### Calculated volume per atom and maximum zone-centre phonon frequency without LO shift of crystals that contain phosphorus

This table covers 16 crystals that contain phosphorus. For each crystal it gives the volume per atom and maximum zone-centre phonon frequency without LO shift. The values come from calculations with rev-vdW-DF2 in VASP.

```
crystal          volume per atom (Å³)  max. phonon at Γ, no LO shift (cm⁻¹)
Al2TlPC (P4mm)                   19.9                                 609.3
LiPO3 (R3m)                      15.6                                1238.6
BP (Fmm2)                        16.4                                 957.3
BPS4 (I222)                      21.3                                 713.3
Al2PN (P-3m1)                    11.8                                 490.0
Cd2PI (P3m1)                     31.9                                 290.1
BSbP2 (P-3m1)                    17.6                                 780.6
Al2PN (Amm2)                     15.2                                 710.9
B3PN2 (R32)                      12.5                                1226.7
GeSnPI (Pmn2_1)                  27.7                                 337.2
AlPS4 (I222)                     24.1                                 564.2
GePBr (P6_3mc)                   23.3                                 336.9
GaBP2 (P-6m2)                    20.4                                 594.2
AlSiPS (P3m1)                    21.3                                 518.4
GaP (Fmm2)                       23.9                                 427.5
AgPO3 (R3m)                      13.7                                1166.6
```

LiPO3 has the highest maximum zone-centre phonon frequency without LO shift, with 1238.6 cm⁻¹. Cd2PI has the lowest, with 290.1 cm⁻¹. Compare the maximum zone-centre phonon frequency without LO shift with the volume per atom. Where the maximum zone-centre phonon frequency without LO shift is higher, the volume per atom tends to be smaller. Compare BPS4 with Al2PN (P-3m1). BPS4 has a maximum zone-centre phonon frequency without LO shift of 713.3 cm⁻¹, Al2PN (P-3m1) one of 490.0 cm⁻¹. Still, BPS4 has a larger volume per atom, with 21.3 Å³ against 11.8 Å³.